A table of degree of spin polarisation near the Fermi level, density of states near the Fermi level and maximum atomic spin moment for crystals that contain germanium

Here we look at 6 crystals that contain germanium. For each one, the table gives the degree of spin polarisation near the Fermi level, density of states near the Fermi level and maximum atomic spin moment as calculated with vdW-DF-cx using VASP. One detail to keep in mind is that the crystal structures were relaxed with PBEsol before these calculations were made.

| crystal | structure | degree of spin polarisation (%) | DOS within 0.2 eV of the Fermi level (states/eV per atom) | max. spin moment of an atom (μB) |
|---|---|---|---|---|
| MnFe2CoGe2 | P3m1 | 73 | 0.621 | 2.772 |
| MnCoRu2Ge2 | P3m1 | 71 | 0.474 | 3.099 |
| MnCoGe2 | C2/m | 35 | 0.666 | 0.828 |
| NbMnGe | P-62m | 32 | 0.685 | 0.811 |
| MnCr2CoGe2 | P3m1 | 15 | 0.881 | 2.187 |
| MnCoMo2Ge2 | P3m1 | 0 | 0.652 | 2.670 |

Looking down the column, MnCr2CoGe2 has the highest density of states near the Fermi level in the table (0.881 states/eV per atom), while MnCoRu2Ge2 has the lowest (0.474 states/eV per atom). Next, compare density of states near the Fermi level and maximum atomic spin moment. In this table, a higher density of states near the Fermi level usually goes along with a smaller maximum atomic spin moment. Looking closely, MnCr2CoGe2 and MnCoGe2 do not fit the pattern. The density of states near the Fermi level is 0.881 states/eV per atom for MnCr2CoGe2 and 0.666 states/eV per atom for MnCoGe2, while the maximum atomic spin moment is 2.187 μB for MnCr2CoGe2 and 0.828 μB for MnCoGe2, so the maximum atomic spin moment of MnCr2CoGe2 is larger.

These results do not tell us which of the crystals can be made. Some of them have only ever existed on paper.